Computed volume per atom, electronic permittivity, minimum direct gap and static permittivity of crystals that contain indium

Calculations with r2SCAN in the unnamed code supplied the volume per atom, electronic permittivity, minimum direct gap and static permittivity shown for the 6 crystals that contain indium in this table. Whether every one of these crystals can be synthesised is not something these calculations reveal, and some are known only as hypothetical structures.

| crystal | volume per atom (Å³) | electronic relative permittivity | minimum direct gap (eV) | static relative permittivity |
|---|---|---|---|---|
| YSc2InN4 (R3m) | 12.489 | 8.56 | 1.919 | 45.7 |
| AlInBN3 (P3m1) | 10.533 | 5.66 | 1.430 | 27.5 |
| YV2InO8 (I-4) | 11.369 | 4.96 | 2.514 | 17.9 |
| In2O3 (Pbcn) | 12.341 | 4.68 | 1.584 | 13.5 |
| TaNbIn2O8 (P2) | 12.094 | 4.66 | 4.082 | 18.3 |
| Al5InN6 (P31m) | 11.141 | 4.62 | 3.608 | 8.9 |

Of the crystals in the table, TaNbIn2O8 has the largest minimum direct gap, at 4.082 eV, and AlInBN3 has the smallest, at 1.430 eV. There is a broad tendency for the minimum direct gap to move opposite to the electronic permittivity, so that a higher electronic permittivity mostly comes with a smaller minimum direct gap. Not every pair follows it, however. For YSc2InN4 the electronic permittivity is 8.56 and for AlInBN3 it is 5.66, so YSc2InN4 has the higher electronic permittivity, but its minimum direct gap of 1.919 eV is larger than the 1.430 eV found for AlInBN3. The crystals In2O3 and Al5InN6 have nearly the same electronic permittivity, 4.68 and 4.62, but their minimum direct gap differs clearly, at 1.584 eV and 3.608 eV.